# Electron affinity and mean nearest-neighbour distance for a set of single layers

For 19 single layers we calculated the electron affinity and mean nearest-neighbour distance with r2SCAN+D3(BJ), running VASP 6.6.1, and the results are summarised below.

```
crystal      electron affinity (eV)  mean nearest-neighbour distance (Å)
SnF4                          6.267                               1.9495
SiP2                          4.143                               2.2402
CuCl2                         6.287                               2.2784
ZrBrN                         4.457                               2.3477
PtSeS                         4.448                               2.4237
GeAs                          3.680                               2.4392
GaSe                          3.495                               2.4455
Pt2Se3S                       4.415                               2.4515
HfTiSe2S2                     5.491                               2.4962
PtSe2                         4.359                               2.5081
ZrHf4S10                      5.140                               2.5377
HfSn3S8                       5.750                               2.5562
Ga2In4TeSe5                   4.223                               2.5824
Zr3Se2S4                      5.206                               2.5916
MoTeSe                        3.819                               2.5994
TiSn2Se6                      5.693                               2.6355
InBr3                         4.059                               2.6943
HfTeSe                        4.698                               2.7376
BiSbTe3                       4.245                               3.0141
```

- Of these crystals, CuCl2 has the largest electron affinity, at 6.287 eV, whilst GaSe has the smallest electron affinity, at 3.495 eV.
- In this table there is no clear relation between electron affinity and mean nearest-neighbour distance.
- The mean electron affinity is 5.903 eV for the 3 crystals that contain tin and 4.510 eV for the others.